Below are calculated values for 9 crystals that contain oxygen. The table gives the density and volume per atom, computed with LDA in the unnamed code. The mean atomic mass column is not computed. It is fixed by the chemical formula.

| crystal | structure | density (g/cm³) | volume per atom (Å³) | mean atomic mass (u) |
|---|---|---|---|---|
| Pb2O | Pn-3m | 9.48 | 25.14 | 143 |
| Ag3O | P-31m | 9.93 | 14.20 | 85 |
| CsMgBiO3 | R3m | 5.34 | 21.48 | 69 |
| In2CdO4 | spinel | 7.18 | 13.42 | 58 |
| GaIn15O24 | C2 | 7.21 | 12.53 | 54 |
| SnO2 | Amm2 | 7.03 | 11.86 | 50 |
| RbAsO3 | cubic perovskite | 6.22 | 11.13 | 42 |
| ZnO | P4_2/mnm | 5.70 | 11.85 | 41 |
| TiO2 | Pbcn | 4.48 | 9.87 | 27 |

At the top of the range in density is Ag3O, with 9.93 g/cm³. At the bottom is TiO2, with 4.48 g/cm³. In general, a higher mean atomic mass goes with a higher density.

CsMgBiO3 and SnO2 break the tendency. With 69 u, CsMgBiO3 has a higher mean atomic mass than SnO2, which has 50 u. Yet the density of CsMgBiO3, 5.34 g/cm³, is lower than that of SnO2, 7.03 g/cm³. The atoms of CsMgBiO3 are heavier than those of SnO2. Still, CsMgBiO3 has the lower density. The reason is its volume per atom: 21.48 Å³ against 11.86 Å³.